## Formation energy, mean nearest-neighbour distance and density of crystals of space group P2/c

Using MACE with MACE-MPA-0, the formation energy, mean nearest-neighbour distance and density were calculated for 9 crystals of space group P2/c, and the results are collected in the table below. The column with the mean atomic mass follows from the formula alone and is not a calculated result.

```
crystal   formation energy (eV/atom)  mean nearest-neighbour distance (Å)  density (g/cm³)  mean atomic mass (u)
Sc3AlN4                      -1.7125                               2.1665              4.2                    27
TiVSi4                       -0.5132                               2.4906              4.4                    35
YSc4GaN6                     -1.5407                               2.2225              4.9                    35
SrMgZnN2                     -0.5111                               2.2557              4.8                    41
CoNiCu2                       0.0434                               2.4763              8.9                    61
ZrHfSi4                      -0.4987                               2.6417              6.5                    64
LaTaO4                       -3.4335                               2.0168              7.5                    64
Co8PdRu                       0.1136                               2.4690              9.5                    68
AgAuTe4                      -0.1031                               2.7375              7.6                   136
```

The density ranges from 4.2 g/cm³ for Sc3AlN4 up to 9.5 g/cm³ for Co8PdRu. There is a general tendency for the mean atomic mass and the density to rise together, so a higher mean atomic mass usually comes with a higher density. An exception is ZrHfSi4: its mean atomic mass is higher than that of CoNiCu2 (64 u against 61 u), yet its density is lower (6.5 g/cm³ against 8.9 g/cm³). For ZrHfSi4 the volume per atom is 16.2 Å³, compared with 11.4 Å³ for CoNiCu2. Because density equals the mean atomic mass divided by the volume per atom, this larger volume is why ZrHfSi4 is the less dense crystal despite its heavier atoms. The mean density is 4.6 g/cm³ for the 3 crystals that contain nitrogen and 7.4 g/cm³ for the others.